## Elemental crystals: volume per atom and density

The table below contains 7 elemental crystals. For each of them it gives the volume per atom and density, which were calculated with revPBE+D4 using VASP 6.6.1.

| crystal | structure | volume per atom (Å³) | density (g/cm³) |
|---|---|---|---|
| Fe | bcc | 11.1 | 8.4 |
| Fe | hcp | 10.0 | 9.3 |
| Cl | Cmce | 27.0 | 2.2 |
| Re | P6_3/mmc | 14.6 | 21.1 |
| Si | I4_1/amd | 14.4 | 3.2 |
| K | bcc | 75.5 | 0.9 |
| Zr | hcp | 23.3 | 6.5 |

K has the largest volume per atom in this set, 75.5 Å³, while Fe (hcp) has the smallest, 10.0 Å³. There is a tendency, with some exceptions, for the density to be lower in crystals where the volume per atom is larger.

Compare Re with Fe (bcc). Although Re has the larger volume per atom (14.6 Å³, against 11.1 Å³ for Fe (bcc)), its density of 21.1 g/cm³ is higher than the 8.4 g/cm³ of Fe (bcc). Re is denser than Fe (bcc) even though its volume per atom is larger. The reason is that its atoms are heavier on average, 186 u against 56 u. With a volume per atom of 14.6 Å³ for Re and 14.4 Å³ for Si, the two are close in this respect. Their density, however, differs clearly, at 21.1 g/cm³ against 3.2 g/cm³.